**Crystals that contain sodium: formation energy, mean nearest-neighbour distance and band gap**

Here are 6 crystals that contain sodium, and for each one we've got the formation energy, mean nearest-neighbour distance and band gap, computed with PBE using the unnamed plane-wave code.

| crystal | formation energy (eV/atom) | mean nearest-neighbour distance (Å) | band gap (eV) |
|---|---|---|---|
| Cs3Na2Br5 (I4/mmm) | -1.6880 | 3.272 | 3.62 |
| Na6ZnAlSn (C2/m) | -0.0302 | 2.970 | 0.00 |
| NaYZr2O6 (Fm-3m) | -2.8929 | 2.229 | 2.48 |
| NaAgO (P-42m) | -0.6150 | 2.108 | 0.69 |
| Na2PtC2 (P-3m1) | -0.1176 | 1.981 | 0.30 |
| NaGaF4 (I-4m2) | -2.5741 | 1.938 | 4.65 |

Of all the crystals listed, Na6ZnAlSn comes out with the highest formation energy, -0.0302 eV/atom, while NaYZr2O6 has the lowest, -2.8929 eV/atom. Formation energy and band gap mostly pull in opposite directions in this table. Cs3Na2Br5 and NaYZr2O6 don't follow the trend. The formation energy of Cs3Na2Br5 is -1.6880 eV/atom, that of NaYZr2O6 -2.8929 eV/atom, yet Cs3Na2Br5 has the larger band gap: 3.62 eV against 2.48 eV.